# Table of maximum zone-centre phonon frequency without LO shift and mean nearest-neighbour distance: crystals of four elements

Using MACE and MACE-MPA-0, the maximum zone-centre phonon frequency without LO shift and mean nearest-neighbour distance were calculated for 18 crystals of four elements. The results are tabulated below. The mean atomic mass column follows from the formula of each crystal and is included for reference.

```
crystal	mean atomic mass (u)	max. phonon at Γ, no LO shift (cm⁻¹)	mean nearest-neighbour distance (Å)
CrIn2TeO8 (Cmmm)	44.8	702.22	1.9638
Ta3Ni3SiGe2 (P-6)	99.1	385.60	2.4394
AlHgNO (Pmma)	64.4	875.85	1.8726
TiAlNiRu (P4mm)	58.7	346.78	2.5726
BaMgSn2O6 (P4/mmm)	49.5	762.25	2.2114
Al8As4P3N (R3m)	38.9	450.19	2.2698
BaSrHf2O6 (I-42m)	67.8	769.42	2.2265
CuBC4N4 (P-43m)	17.8	2289.11	1.2779
AlIn2AsN4 (I-4)	48.4	568.49	2.0181
HfTiGe2O6 (Amm2)	46.8	655.76	1.9211
TiCr3Mo4N8 (P3m1)	43.7	614.12	2.1072
NaTi2BiO6 (P4/mmm)	42.4	774.64	2.0972
TiTa2VC4 (P4/mmm)	63.6	599.41	2.1791
Al5GaAg6O12 (P-31m)	43.5	669.94	1.9966
HfSi2GeO8 (Cmm2)	36.3	894.23	1.8295
AlGaIn2O6 (P-6m2)	42.2	685.10	1.9824
Sc4TiPN4 (Cm)	31.5	491.95	2.1930
Li2AlGaO4 (C2/m)	21.8	616.72	1.9912
```

Taken as a whole, the entries with a higher maximum zone-centre phonon frequency without LO shift show a smaller mean nearest-neighbour distance in most cases. One departure concerns BaSrHf2O6 and AlIn2AsN4. The maximum zone-centre phonon frequency without LO shift is 769.42 cm⁻¹ for BaSrHf2O6 and 568.49 cm⁻¹ for AlIn2AsN4, while the mean nearest-neighbour distance is 2.2265 Å and 2.0181 Å respectively, so the mean nearest-neighbour distance of BaSrHf2O6 is larger despite the higher maximum zone-centre phonon frequency without LO shift.